Computed outward shift of the neighbours and maximum shift of a host atom of hafnium vacancies in crystals that contain oxygen

MACE calculations with MACE-MPA-0 give the outward shift of the neighbours and maximum shift of a host atom of the 13 hafnium vacancies in crystals that contain oxygen listed here.

| crystal | crystal structure | defect | mean outward shift of neighbours (Å) | max. shift of a host atom (Å) |
|---|---|---|---|---|
| ZrHf2TiO8 | Pm | Hf vacancy (site 2 of 2), cell of 23 atoms | 0.143 | 1.679 |
| Hf2N2O | C2/m | Hf vacancy (next to 4 N and 3 O), cell of 29 atoms | 0.059 | 1.099 |
| MgHfO3 | R3c | Hf vacancy, cell of 39 atoms | 0.259 | 0.470 |
| Hf2NbVO8 | Cmm2 | Hf vacancy (site 2 of 2), cell of 23 atoms | 0.187 | 0.376 |
| SrHfO3 | Pnma | Hf vacancy, cell of 39 atoms | 0.111 | 0.357 |
| Hf2SiGeO8 | I-4m2 | Hf vacancy (site 2 of 2), cell of 47 atoms | 0.148 | 0.309 |
| HfSnO4 | P2_1/m | Hf vacancy, cell of 23 atoms | 0.138 | 0.300 |
| ZrHfO4 | C2/m | Hf vacancy, cell of 35 atoms | 0.196 | 0.293 |
| HfTiO4 | I-4m2 | Hf vacancy, cell of 29 atoms | 0.169 | 0.291 |
| HfO2 | P4_2/mnm | Hf vacancy, cell of 23 atoms | 0.191 | 0.224 |
| Hf2CO | R-3m | Hf vacancy, cell of 27 atoms | 0.113 | 0.170 |
| Hf2GeSnO8 | Cmm2 | Hf vacancy (site 2 of 2), cell of 23 atoms | 0.108 | 0.148 |
| Ba3ZrHf2O9 | P4/mmm | Hf vacancy, cell of 29 atoms | 0.084 | 0.101 |

The Hf vacancy in ZrHf2TiO8 has the largest maximum shift of a host atom (1.679 Å), the Hf vacancy in Ba3ZrHf2O9 the smallest (0.101 Å). Maximum shift of a host atom and outward shift of the neighbours show no clear relation in this table.